## Minimum optical phonon frequency, effective electron mass and density of crystals of space group Cm that contain nitrogen

The table below lists the minimum optical phonon frequency, effective electron mass and density of 6 crystals of space group Cm that contain nitrogen, calculated with r2SCAN in the unnamed code. The mean atomic mass is listed for reference and follows from the formula, not from any calculation.

```
crystal      mean atomic mass (u)  min. optical phonon at Γ (cm⁻¹)  electron mass (mₑ)  density (g/cm³)
CuAg2C3S3N3                  37.8                             31.8                0.59            3.058
GaInN2                       53.1                             90.6                0.09            6.596
AlGaIn2N4                    47.8                             94.8                0.14            6.086
InAlN2                       42.5                             96.8                0.19            5.500
Y2ScInN4                     49.2                            110.0                0.39            6.108
AlGaInN3                     42.3                            139.8                0.18            5.719
```

Of all entries, AlGaInN3 has the highest minimum optical phonon frequency (139.8 cm⁻¹), while CuAg2C3S3N3 has the lowest (31.8 cm⁻¹). In this table, the minimum optical phonon frequency and the density show no clear relation.